Below are electron affinity, band gap and ionisation energy for 10 films with (11-20) faces. All values come from PBE0@PBE calculations run in GPAW. All structures were taken from an earlier relaxation with PBEsol.

<table>
<tr><th>crystal</th><th>crystal structure</th><th>film</th><th>electron affinity (eV)</th><th>band gap (eV)</th><th>ionisation energy (eV)</th></tr>
<tr><td>In2AsP(11-20)</td><td>P3m1</td><td>8.4 Å</td><td>3.380</td><td>2.553</td><td>5.9</td></tr>
<tr><td>Cd2TeSe(11-20)</td><td>P3m1</td><td>6.7 Å</td><td>3.314</td><td>3.143</td><td>6.5</td></tr>
<tr><td>AlGa2AsP2(11-20)</td><td>P3m1</td><td>9.8 Å</td><td>3.942</td><td>2.149</td><td>6.1</td></tr>
<tr><td>Mg3P2(11-20)</td><td>P-3m1</td><td>10.3 Å</td><td>2.977</td><td>2.151</td><td>5.1</td></tr>
<tr><td>LaYO3(11-20)</td><td>P3m1</td><td>3.8 Å</td><td>0.907</td><td>5.028</td><td>5.9</td></tr>
<tr><td>Li4PCl(11-20)</td><td>R-3m</td><td>10.5 Å</td><td>2.207</td><td>2.686</td><td>4.9</td></tr>
<tr><td>GaIn2P3(11-20)</td><td>P3m1</td><td>8.1 Å</td><td>3.408</td><td>2.635</td><td>6.0</td></tr>
<tr><td>AlAs(11-20)</td><td>wurtzite</td><td>10.0 Å</td><td>3.369</td><td>2.852</td><td>6.2</td></tr>
<tr><td>Al2GaAs2P(11-20)</td><td>P3m1</td><td>5.9 Å</td><td>4.515</td><td>1.605</td><td>6.1</td></tr>
<tr><td>BaCaF4(11-20)</td><td>R-3m</td><td>8.3 Å</td><td>0.456</td><td>8.204</td><td>8.7</td></tr>
</table>

For most crystals, the larger the electron affinity, the smaller the band gap. The trend does not always hold. Cd2TeSe(11-20) has a larger electron affinity than Li4PCl(11-20) (3.314 eV against 2.207 eV), yet its band gap is larger: 3.143 eV compared with 2.686 eV. A further case is GaIn2P3(11-20) against Mg3P2(11-20). Although GaIn2P3(11-20) has the larger electron affinity (3.408 eV versus 2.977 eV), its band gap is larger, at 2.635 eV compared with 2.151 eV for Mg3P2(11-20). No crystal in the table exceeds the band gap of BaCaF4(11-20), 8.204 eV, and none falls below that of Al2GaAs2P(11-20), 1.605 eV. The mean band gap is 2.296 eV among the 6 crystals that contain phosphorus and 4.807 eV among the others.